## Sheets that contain tin: energy above the bulk, mean nearest-neighbour distance, density of states near the Fermi level and layer spacing

This table summarizes calculated values of energy above the bulk, mean nearest-neighbour distance, density of states near the Fermi level and layer spacing for 17 sheets that contain tin. Each value comes from r2SCAN+D3(BJ), as implemented in VASP.

```
crystal,form,energy above the bulk (J/m²),mean nearest-neighbour distance (Å),DOS within 0.2 eV of the Fermi level (states/eV per atom),layer spacing (Å)
CdSnTeSe,3 layers,0.33,2.76,0.12,8.2107
HfSnTe2Se2,2 layers,0.30,2.73,0.17,6.6600
HfSnTe2S2,2 layers,0.31,2.66,0.14,6.5474
TiSnTe2Se2,2 layers,0.33,2.66,0.20,6.5217
SnTeS,5 layers,0.33,2.73,0.23,6.2949
HfSnSe4,2 layers,0.31,2.68,0.17,6.2600
ZrSnSe4,2 layers,0.33,2.69,0.16,6.2199
TiSnSe3S,2 layers,0.33,2.53,0.18,6.1242
TiSnSe2S2,2 layers,0.34,2.51,0.19,6.0528
VSnSe4,2 layers,0.36,2.55,0.40,6.0271
TaSnSe2S2,2 layers,0.34,2.52,0.38,5.9909
VSnSe2S2,2 layers,0.37,2.47,0.34,5.9222
TaSnSeS3,2 layers,0.35,2.49,0.39,5.9197
TaSnS4,2 layers,0.36,2.48,0.41,5.8066
TiTaSnS6,2 layers,0.37,2.43,0.20,5.7851
NbSnS4,2 layers,0.37,2.47,0.44,5.7818
CuSnO2,3 layers,0.34,2.00,0.24,4.4987
```

On the whole, the density of states near the Fermi level is higher where the energy above the bulk is higher, although the trend is not strict. Not every pair follows this pattern. Although TiTaSnS6 has a higher energy above the bulk than TaSnSe2S2, 0.37 J/m² versus 0.34 J/m², its density of states near the Fermi level of 0.20 states/eV per atom is lower than that of TaSnSe2S2, which is 0.38 states/eV per atom.